## Calculated surface energy, work function and mean nearest-neighbour distance of films with (001) faces

Calculations with PBEsol in GPAW give the surface energy, work function and mean nearest-neighbour distance listed below for 17 films with (001) faces.

\begin{tabular}{lrrrrr}
\hline
crystal & crystal structure & film & surface energy (J/m²) & work function (eV) & mean nearest-neighbour distance (Å) \\
\hline
Cu2Pt(001) & P2\_1/m & 12.8 Å & 1.54 & 5.297 & 2.56 \\
ZrHf2C3(001) & Immm & 14.7 Å & 3.88 & 3.691 & 2.26 \\
Li(001) & fcc & 10.8 Å & 0.51 & 3.160 & 3.05 \\
RhRu2(001) & Cmcm & 4.3 Å & 2.76 & 5.191 & 2.51 \\
MgZn2O3(001) & Immm & 4.5 Å & 1.89 & 5.640 & 2.08 \\
InBi(001) & P4/nmm & 9.7 Å & 0.29 & 4.358 & 3.05 \\
Al12W(001) & Im-3 & 3.8 Å & 1.39 & 4.209 & 2.68 \\
CoB(001) & Pnma & 3.9 Å & 3.49 & 5.336 & 1.86 \\
RuGe(001) & P2\_13 & 9.7 Å & 1.92 & 4.666 & 2.46 \\
Cd3Se2S(001) & Immm & 17.7 Å & 0.55 & 4.961 & 2.70 \\
TiGe2(001) & Fddd & 10.9 Å & 1.76 & 4.121 & 2.61 \\
In(001) & fcc & 11.7 Å & 0.45 & 4.072 & 3.29 \\
CaAg(001) & Cmcm & 13.7 Å & 0.77 & 3.119 & 2.95 \\
NiCu2(001) & I4/mmm & 10.6 Å & 1.82 & 4.772 & 2.46 \\
CdSe(001) & rock salt & 14.2 Å & 0.32 & 5.002 & 2.76 \\
MoB(001) & Cmcm & 9.2 Å & 3.85 & 4.402 & 2.04 \\
Ti(001) & fcc & 4.1 Å & 1.61 & 4.105 & 2.69 \\
\hline
\end{tabular}

The surface energy is highest for ZrHf2C3(001), at 3.88 J/m², and lowest for InBi(001), at 0.29 J/m². On the whole, a higher surface energy goes together with a smaller mean nearest-neighbour distance in this table. An exception is found in ZrHf2C3(001) and CoB(001): although the surface energy of ZrHf2C3(001) is higher (3.88 J/m² against 3.49 J/m²), its mean nearest-neighbour distance is larger than that of CoB(001) (2.26 Å against 1.86 Å).